## Shear modulus and mean nearest-neighbour distance of crystals of space group P2/m that contain tellurium

Listed below are the shear modulus and mean nearest-neighbour distance of 9 crystals of space group P2/m that contain tellurium. The values were calculated with the unnamed code at the PBE+D3(BJ) level.

```
crystal	shear modulus (GPa)	mean nearest-neighbour distance (Å)
ZrTi2SnTe8	18.91	2.796
TiSnTe4	15.68	2.793
ScSbTe3	21.86	2.913
In4Te3S3	17.67	2.689
As4Te3S3	27.33	2.581
Sb4Te3S3	22.84	2.768
Bi4Te3S3	21.22	2.859
BiSbTe3	24.02	3.052
ZrHfTe2Se2	24.06	2.741
```

The upper end of the mean nearest-neighbour distance range is occupied by BiSbTe3 (3.052 Å) and the lower end by As4Te3S3 (2.581 Å). No clear relation between mean nearest-neighbour distance and shear modulus is apparent in this set.